## Computed volume per atom and formation energy for crystals of space group P6_3/mmc

Using SevenNet 0.13.0, the volume per atom and formation energy of 13 crystals of space group P6_3/mmc were calculated with SevenNet-0. The results are tabulated below. The mean atomic mass was obtained from the formula, not from the calculations.

| crystal | volume per atom (Å³) | mean atomic mass (u) | formation energy (eV/atom) |
|---|---|---|---|
| CrSi | 17.589 | 40 | 0.3940 |
| GaCuO2 | 11.340 | 41 | −1.3598 |
| GaInS3 | 21.875 | 56 | −0.4927 |
| Hf3Al3C5 | 11.993 | 61 | −0.6477 |
| Ti3Sn | 18.033 | 66 | −0.3522 |
| InAuO2 | 15.409 | 86 | −1.0231 |
| HfNi3 | 12.858 | 89 | −0.5175 |
| Pt2Si3 | 16.261 | 95 | −0.5411 |
| ScCd3 | 21.737 | 96 | −0.2298 |
| InAg2 | 19.935 | 110 | −0.0126 |
| Ir2Si | 13.933 | 138 | −0.3185 |
| Hf6In5 | 22.819 | 150 | −0.1321 |
| TaIr3 | 15.184 | 189 | −0.6630 |

Crystals with a higher formation energy mostly have a larger volume per atom as well. An exception is seen for CrSi and GaInS3: CrSi has the higher formation energy of the two (0.3940 eV/atom against −0.4927 eV/atom), yet its volume per atom is smaller (17.589 Å³ against 21.875 Å³).